## Crystals that contain selenium: band gaps

The band gaps given here for 10 crystals that contain selenium are computed values. They come from HSE06@PBE calculations carried out with GPAW. Before these calculations, all structures had been relaxed with r2SCAN. The mean atomic mass in the table comes from the formula alone. No calculation was needed for it.

| crystal | mean atomic mass (u) | band gap (eV) |
|---|---|---|
| K5NaSe3 (P-62m) | 51 | 1.966 |
| Si4Se7S (C2) | 58 | 3.442 |
| SrMgSe2 (P4/mmm) | 67 | 1.760 |
| CdSe3C (R-3c) | 72 | 0.955 |
| AlGaAg2Se4 (I-4) | 79 | 1.779 |
| Cd3Se2S (Cmc2_1) | 88 | 1.603 |
| ZnCd3Se4 (Amm2) | 90 | 1.430 |
| Cd4TeSe2S (Pm) | 96 | 1.009 |
| MgPb2Te2Se (I4mm) | 129 | 0.705 |
| Pb2SeS (Pmn2_1) | 131 | 0.746 |

There is an inverse tendency between band gap and mean atomic mass. Crystals with a larger band gap mostly show a lower mean atomic mass. Compare Cd3Se2S with CdSe3C. The band gap is 1.603 eV for Cd3Se2S and 0.955 eV for CdSe3C. The mean atomic mass, however, is 88 u for Cd3Se2S and 72 u for CdSe3C, so that of Cd3Se2S is higher. Of all crystals listed, Si4Se7S has the largest band gap (3.442 eV). MgPb2Te2Se has the smallest band gap (0.705 eV).